For 6 point defects in crystals that contain tin, the table lists defect formation energy and maximum gap near the Fermi level. These are calculated values, obtained with PBE+D3(BJ) in SIESTA.

\begin{tabular}{lrrrr}
\hline
crystal & crystal structure & defect & defect formation energy (eV) & max. gap near the Fermi level (eV) \\
\hline
SnSe2 & CdI2 type & F interstitial, cell of 28 atoms & -1.3 & 0.301 \\
Sn2Se3S & P3m1 & S-on-Se antisite (site 1 of 3), cell of 24 atoms & -0.4 & 0.406 \\
SnPbI2Br2 & R3m & Br-on-I antisite (next to 3 Sn), cell of 24 atoms & -0.2 & 2.084 \\
SnSeS & P2\_1/m & Se interstitial, +1.6\% biaxial strain in the (100) plane, cell of 25 atoms & 1.3 & 0.585 \\
ZnSn3O4 & P-1 & Sn vacancy (site 2 of 3), cell of 31 atoms & 3.0 & 1.179 \\
SnSiO4 & Cmmm & Si vacancy, cell of 23 atoms & 12.6 & 1.532 \\
\hline
\end{tabular}

The maximum gap near the Fermi level ranges from 0.301 eV for the F interstitial in SnSe2 up to 2.084 eV for the Br-on-I antisite in SnPbI2Br2. Broadly, the larger the maximum gap near the Fermi level, the higher the defect formation energy, though the rule is not strict.

The Br-on-I antisite in SnPbI2Br2 has a larger maximum gap near the Fermi level than the Sn vacancy in ZnSn3O4 (2.084 eV against 1.179 eV), but its defect formation energy, -0.2 eV, is lower than that of the Sn vacancy in ZnSn3O4, 3.0 eV. The mean maximum gap near the Fermi level is 0.431 eV for the 3 crystals that contain selenium and 1.598 eV for all the others. All defects here are neutral, with energies given for exchange of atoms with the pure elements.